This table holds calculated mean nearest-neighbour distance, Debye temperature and elastic constant C11 of 8 crystals that contain vanadium. Method: PET-MAD-S 1.6, program: UPET.

| crystal | structure | mean nearest-neighbour distance (Å) | elastic Debye temperature (K) | C11 (GPa) |
|---|---|---|---|---|
| ZrHfVN3 | P3m1 | 2.18 | 577 | 394.2 |
| Ti2Ta2VC5 | R-3m | 2.17 | 632 | 440.6 |
| VWN | P4/nmm | 2.12 | 455 | 447.7 |
| ScVN2 | R-3m | 2.11 | 856 | 467.1 |
| Nb2VCN2 | I4/mmm | 2.10 | 585 | 423.2 |
| V3W2C5 | I-4m2 | 1.97 | 389 | 292.3 |
| NbVN2 | P3m1 | 1.92 | 372 | 274.6 |
| Li2NbVO6 | R3 | 1.84 | 528 | 188.3 |

A larger mean nearest-neighbour distance is mostly found in crystals whose elastic constant C11 is higher. ScVN2 does not fit this trend. Its elastic constant C11 is higher than that of ZrHfVN3 (467.1 GPa against 394.2 GPa), yet its mean nearest-neighbour distance is smaller (2.11 Å against 2.18 Å). Of all crystals here, ZrHfVN3 has the largest mean nearest-neighbour distance and Li2NbVO6 the smallest.